Crystals of space group Imm2: density, Young's modulus and minimum optical phonon frequency

The density, Young's modulus and minimum optical phonon frequency of 8 crystals of space group Imm2 are given in the table below. None of these values is measured: each was calculated with GFN1-xTB in tblite 0.8.0.

```
crystal    density (g/cm³)  Young's modulus (GPa)  min. optical phonon at Γ (cm⁻¹)
Al3GaInP5            3.098                   88.1                             58.0
Al2GaAsP2            3.301                   90.9                             82.2
Si4GeSn              3.523                   87.1                             52.4
Al5As4P              3.583                   78.3                             56.9
SiGe9                4.694                   88.2                             55.5
In7P6N               4.732                   68.0                             38.4
AlGa4As5             4.797                   72.3                             51.2
Ga5SbAs4             5.113                   71.7                             35.0
```

Crystals whose minimum optical phonon frequency is higher mostly turn out to have a higher Young's modulus as well. Al3GaInP5 and SiGe9 are a case where the tendency fails, since Al3GaInP5 has the higher minimum optical phonon frequency (58.0 cm⁻¹ compared with 55.5 cm⁻¹) but a Young's modulus that is lower (88.1 GPa compared with 88.2 GPa). Of the crystals in the table, Al2GaAsP2 has the highest Young's modulus (90.9 GPa) and In7P6N has the lowest Young's modulus (68.0 GPa).